**Crystals of space group P4/nmm: density and maximum zone-centre phonon frequency without LO shift**

The table below covers 11 crystals of space group P4/nmm. The density and maximum zone-centre phonon frequency without LO shift in it were calculated with PET-OMAD-S, using UPET. The mean atomic mass isn't something we calculated. It follows directly from the formula.

```
crystal,mean atomic mass (u),density (g/cm³),"max. phonon at Γ, no LO shift (cm⁻¹)"
RbLiSe,57.1,3.68,347.0
NaZnAs,54.4,4.52,223.1
SnPbSe2,121.0,7.33,126.6
LiAl2Cd2,57.1,4.53,325.8
PdMoGe,91.7,9.86,247.7
CaSnBN,45.9,4.48,1403.5
TiPdGe,75.6,8.14,333.2
CaZn2Si2,45.4,4.29,390.9
TaNb,136.9,12.92,199.6
LaZnPO,62.8,5.96,405.6
TaPdGe,120.0,12.13,228.7
```

A crystal with a higher maximum zone-centre phonon frequency without LO shift here usually has a lower mean atomic mass, though it isn't a strict rule. If you compare TiPdGe with NaZnAs, it goes against the trend. TiPdGe has the higher maximum zone-centre phonon frequency without LO shift (333.2 cm⁻¹ against 223.1 cm⁻¹), and still its mean atomic mass (75.6 u) is higher than that of NaZnAs (54.4 u). The maximum zone-centre phonon frequency without LO shift spans from 126.6 cm⁻¹ for SnPbSe2 up to 1403.5 cm⁻¹ for CaSnBN.